**Films with (100) faces, with minimum direct gap, mean nearest-neighbour distance and surface energy**

The table lists minimum direct gap, mean nearest-neighbour distance and surface energy for 10 films with (100) faces. All values were calculated with PBEsol in VASP.

```json
[
  {"crystal": "CdSeO4(100)", "crystal structure": "Pmn2_1", "film": "13.1 Å", "minimum direct gap (eV)": 2.29, "mean nearest-neighbour distance (Å)": 1.76, "surface energy (J/m²)": 0.356},
  {"crystal": "Zn3Se2S(100)", "crystal structure": "Cmc2_1", "film": "11.7 Å", "minimum direct gap (eV)": 2.10, "mean nearest-neighbour distance (Å)": 2.34, "surface energy (J/m²)": 0.379},
  {"crystal": "MgCd4Se4S(100)", "crystal structure": "Imm2", "film": "4.3 Å", "minimum direct gap (eV)": 2.01, "mean nearest-neighbour distance (Å)": 2.51, "surface energy (J/m²)": 0.334},
  {"crystal": "Al2GaAs2P(100)", "crystal structure": "Imm2", "film": "4.0 Å", "minimum direct gap (eV)": 1.90, "mean nearest-neighbour distance (Å)": 2.35, "surface energy (J/m²)": 0.671},
  {"crystal": "Ga3In2Sb5(100)", "crystal structure": "Imm2", "film": "4.4 Å", "minimum direct gap (eV)": 1.13, "mean nearest-neighbour distance (Å)": 2.65, "surface energy (J/m²)": 0.427},
  {"crystal": "BaCdAsF(100)", "crystal structure": "P4/nmm", "film": "8.8 Å", "minimum direct gap (eV)": 0.96, "mean nearest-neighbour distance (Å)": 2.60, "surface energy (J/m²)": 0.661},
  {"crystal": "YSc2InN4(100)", "crystal structure": "I4/mmm", "film": "9.3 Å", "minimum direct gap (eV)": 0.91, "mean nearest-neighbour distance (Å)": 2.22, "surface energy (J/m²)": 1.019},
  {"crystal": "AlGa4As4P(100)", "crystal structure": "I-4m2", "film": "6.0 Å", "minimum direct gap (eV)": 0.69, "mean nearest-neighbour distance (Å)": 2.42, "surface energy (J/m²)": 0.795},
  {"crystal": "GaAlSb2(100)", "crystal structure": "P-4m2", "film": "19.6 Å", "minimum direct gap (eV)": 0.68, "mean nearest-neighbour distance (Å)": 2.65, "surface energy (J/m²)": 0.609},
  {"crystal": "KMgBi(100)", "crystal structure": "P4/nmm", "film": "7.3 Å", "minimum direct gap (eV)": 0.38, "mean nearest-neighbour distance (Å)": 3.11, "surface energy (J/m²)": 0.454}
]
```

The minimum direct gap ranges from 0.38 eV for KMgBi(100) to 2.29 eV for CdSeO4(100). Where the mean nearest-neighbour distance is larger, the minimum direct gap is usually smaller. The trend is not followed by MgCd4Se4S(100) and YSc2InN4(100). The mean nearest-neighbour distance of MgCd4Se4S(100) is larger (2.51 Å, against 2.22 Å for YSc2InN4(100)), while the minimum direct gap of MgCd4Se4S(100), at 2.01 eV, is larger than the 0.91 eV of YSc2InN4(100). One more exception concerns Ga3In2Sb5(100) and AlGa4As4P(100). The mean nearest-neighbour distance is larger for Ga3In2Sb5(100) (2.65 Å) than for AlGa4As4P(100) (2.42 Å), while the minimum direct gap of Ga3In2Sb5(100) (1.13 eV) is larger than that of AlGa4As4P(100) (0.69 eV).